### Surface energy and mean nearest-neighbour distance for a set of films with (110) faces that contain nitrogen

Calculated values of surface energy and mean nearest-neighbour distance are reported here for 19 films with (110) faces that contain nitrogen. All calculations used SevenNet-0 as implemented in SevenNet 0.13.0.

<table>
<tr><th>crystal</th><th>crystal structure</th><th>film</th><th>surface energy (J/m²)</th><th>mean nearest-neighbour distance (Å)</th></tr>
<tr><td>GdYN2(110)</td><td>P4/mmm</td><td>7.3 Å</td><td>0.880</td><td>2.4272</td></tr>
<tr><td>YInN2(110)</td><td>P4/mmm</td><td>9.6 Å</td><td>0.712</td><td>2.3589</td></tr>
<tr><td>Y2Sc2InN5(110)</td><td>I4/mmm</td><td>7.1 Å</td><td>0.882</td><td>2.2717</td></tr>
<tr><td>ScInN2(110)</td><td>P4/mmm</td><td>6.8 Å</td><td>0.848</td><td>2.2583</td></tr>
<tr><td>ZrHfCN(110)</td><td>P4/mmm</td><td>6.9 Å</td><td>1.458</td><td>2.2554</td></tr>
<tr><td>ZrHf2CN2(110)</td><td>I4mm</td><td>9.1 Å</td><td>1.270</td><td>2.2170</td></tr>
<tr><td>YSc2In2N5(110)</td><td>C2/m</td><td>9.4 Å</td><td>1.486</td><td>2.1587</td></tr>
<tr><td>Sc2InN3(110)</td><td>I4/mmm</td><td>4.5 Å</td><td>0.892</td><td>2.1399</td></tr>
<tr><td>ZrTiCN(110)</td><td>P4/mmm</td><td>6.7 Å</td><td>1.317</td><td>2.1387</td></tr>
<tr><td>Nb5CN4(110)</td><td>I4/m</td><td>14.8 Å</td><td>1.057</td><td>2.1275</td></tr>
<tr><td>Nb4CrN5(110)</td><td>I4/mmm</td><td>8.6 Å</td><td>0.969</td><td>2.0855</td></tr>
<tr><td>Sc3Al2N5(110)</td><td>I4/mmm</td><td>4.3 Å</td><td>0.914</td><td>2.0570</td></tr>
<tr><td>TiN(110)</td><td>rock salt</td><td>9.0 Å</td><td>2.548</td><td>2.0528</td></tr>
<tr><td>Sc4AlN5(110)</td><td>C2/m</td><td>8.8 Å</td><td>2.280</td><td>2.0365</td></tr>
<tr><td>Hf2TiN3(110)</td><td>I4/mmm</td><td>4.5 Å</td><td>1.341</td><td>2.0312</td></tr>
<tr><td>Nb2Cr2CN(110)</td><td>P4mm</td><td>8.6 Å</td><td>1.959</td><td>2.0268</td></tr>
<tr><td>GaN(110)</td><td>zinc blende</td><td>7.9 Å</td><td>1.584</td><td>1.9167</td></tr>
<tr><td>BeSiN2(110)</td><td>I-42d</td><td>10.1 Å</td><td>2.239</td><td>1.7153</td></tr>
<tr><td>BN(110)</td><td>zinc blende</td><td>5.1 Å</td><td>2.330</td><td>1.4895</td></tr>
</table>

A larger mean nearest-neighbour distance mostly goes with a lower surface energy in this table. Compared with Sc3Al2N5(110), ZrHfCN(110) has a larger mean nearest-neighbour distance (2.2554 Å against 2.0570 Å) but a higher surface energy (1.458 J/m² against 0.914 J/m²), contrary to the tendency. Nb4CrN5(110) and TiN(110) have nearly the same mean nearest-neighbour distance (2.0855 Å and 2.0528 Å) but clearly different surface energies (0.969 J/m² and 2.548 J/m²).